**Table of change in volume per atom and distance to the site's neighbours for point defects in crystals that contain antimony**

Below are change in volume per atom and distance to the site's neighbours for 15 point defects in crystals that contain antimony. Every value is a calculated result. The calculations used PBE and were run in the unnamed code.

```
crystal,crystal structure,defect,change in volume (%),mean distance to neighbours (Å)
CaSb2O6,P-31m,2.08% N,0.28,2.089
SrLiSbS3,P2_1/c,"Ni-doped, cell of 24 atoms",-1.90,2.327
NaSb3F10,P6_3,"Pb-doped, cell of 28 atoms",-0.18,2.357
Ga2SbAs,P-4m2,"Se-doped, cell of 32 atoms",-0.17,2.623
Ga2In2Sb3As,R3m,"Si-doped, cell of 32 atoms",-1.04,2.658
LiSbSe2,P2_1/m,25% Ge,-4.63,2.699
GeSb2Te4,R3m,"S-doped, cell of 28 atoms",-0.37,2.700
Ga3In2Sb5,R3m,"Ge-doped, cell of 30 atoms",-0.65,2.727
Ga3InSb4,Cm,"Mg-doped, cell of 32 atoms",-0.60,2.772
RhSb3,Im-3,8.33% Pb,1.22,2.880
KSbSe2,P2/c,"Bi-doped, cell of 32 atoms",1.95,2.947
BaCaSb4,Pm,"Cd-doped, cell of 24 atoms",-0.27,2.948
Ag3Sb,Pmmn,"12.5% Si, +1% biaxial strain in the (010) plane",-0.95,2.953
Tl6BiSb5,P-4m2,"Pb-doped, cell of 24 atoms",1.02,3.000
Bi5Sb3,R3m,20% Sn,-2.89,3.041
```

Of all crystals in the table, Bi-doped KSbSe2 has the largest change in volume per atom, with 1.95 %. LiSbSe2 with 25% Ge has the smallest, with -4.63 %. Knowing the distance to the site's neighbours of a crystal in this table says little about its change in volume per atom.